Calculated elastic constant C44 and Young's modulus of crystals of two elements

We calculate the elastic constant C44 and Young's modulus of 16 crystals of two elements with PBEsol, using VASP 6.6.1, and collect the results in the table below.

| crystal | structure | C44 (GPa) | Young's modulus (GPa) |
|---|---|---|---|
| Na3Bi | Fm-3m | 23 | 26 |
| BiO2 | fluorite | 35 | 135 |
| LuZn | CsCl type | 59 | 106 |
| RbI | CsCl type | 6 | 20 |
| PbTe | WC type | 18 | 32 |
| LaH3 | Fm-3m | 79 | 81 |
| Hg2Pt | P4/mmm | 35 | 86 |
| PtRu5 | P-6m2 | 140 | 438 |
| CoH | rock salt | 129 | 325 |
| Al5Cu | I4/mcm | 42 | 101 |
| V3Ir | Pm-3n | 112 | 339 |
| CaBr2 | fluorite | 4 | 29 |
| Cu3Ag | Cu3Au type | 78 | 137 |
| ZrCr2 | cubic Laves | 56 | 150 |
| Mg2Pt | antifluorite | 24 | 72 |
| TeO2 | P4_32_12 | 31 | 75 |

Most crystals that have a higher Young's modulus also show a higher elastic constant C44. Compare BiO2 with LaH3: BiO2 has the higher Young's modulus, 135 GPa against 81 GPa, while its elastic constant C44 of 35 GPa is lower than the 79 GPa of LaH3. Of all crystals in the table, PtRu5 has the highest elastic constant C44 (140 GPa) and CaBr2 the lowest (4 GPa).